Computed Debye temperature, elastic constant C44 and formation energy of crystals that contain niobium

This page collects 8 crystals that contain niobium together with their Debye temperature, elastic constant C44 and formation energy, which we calculated with PET-OMat-S using UPET.

```
crystal           elastic Debye temperature (K)  C44 (GPa)  formation energy (eV/atom)
Ti2NbCN2 (P3m1)                             750      164.8                     -1.2978
LaNbC2 (R-3m)                               514      116.2                     -0.1547
Hf2NbMoC4 (R3m)                             592      199.6                     -0.6351
RbNbN2 (R-3m)                               491       43.3                     -0.5649
TaNbRu6 (P4/mmm)                            413      154.4                     -0.1395
NbMo3 (Fm-3m)                               406       73.7                     -0.0727
TaNb3 (Fm-3m)                               131        3.2                      0.0024
NbSi3C4 (P3m1)                              742       58.9                     -0.0408
```

Of all the crystals in the table, Hf2NbMoC4 has the highest elastic constant C44 at 199.6 GPa, while TaNb3 has the lowest at 3.2 GPa. On the whole, the elastic constant C44 runs against the formation energy: where the formation energy is higher, the elastic constant C44 tends to be lower.

One exception to this is TaNbRu6, which has a higher formation energy than RbNbN2 (-0.1395 eV/atom against -0.5649 eV/atom), yet its elastic constant C44 of 154.4 GPa is higher than the 43.3 GPa of RbNbN2. The 4 crystals that contain carbon have a mean elastic constant C44 of 134.9 GPa, while the others average 68.7 GPa.